### Results for crystals that contain oxygen: formation energy, mean nearest-neighbour distance, effective electron mass and minimum direct gap

We calculated formation energy, mean nearest-neighbour distance, effective electron mass and minimum direct gap for 9 crystals that contain oxygen with PBEsol. SIESTA was used for all runs. The results are listed below.

| crystal | structure | formation energy (eV/atom) | mean nearest-neighbour distance (Å) | electron mass (mₑ) | minimum direct gap (eV) |
|---|---|---|---|---|---|
| La2ZnSiO6 | R-3 | −3.06 | 1.959 | 1.276 | 4.33 |
| Y2O3 | R-3c | −3.72 | 2.224 | 0.495 | 4.54 |
| SrSeO4 | F-43m | −1.23 | 1.915 | 0.387 | 2.66 |
| Li16Sb2N8O | R-3 | −0.73 | 2.024 | 0.407 | 2.43 |
| Sc2CdO4 | spinel | −3.00 | 2.123 | 0.354 | 2.82 |
| CuBiO2 | R-3m | −0.82 | 1.958 | 0.376 | 1.16 |
| MgZn5O6 | Cm | −1.83 | 1.967 | 0.194 | 1.23 |
| MgSc4CdO8 | F-43m | −3.24 | 2.090 | 0.429 | 3.54 |
| ZnCdSiO4 | Pmc2_1 | −1.87 | 1.910 | 0.230 | 1.62 |

For Y2O3 the minimum direct gap is 4.54 eV, the largest value here. For CuBiO2 it is 1.16 eV, the smallest value. In most cases, the crystal with the higher formation energy has the smaller minimum direct gap. An exception: SrSeO4 has a higher formation energy than ZnCdSiO4 (−1.23 eV/atom against −1.87 eV/atom), yet its minimum direct gap of 2.66 eV is larger than the 1.62 eV of ZnCdSiO4.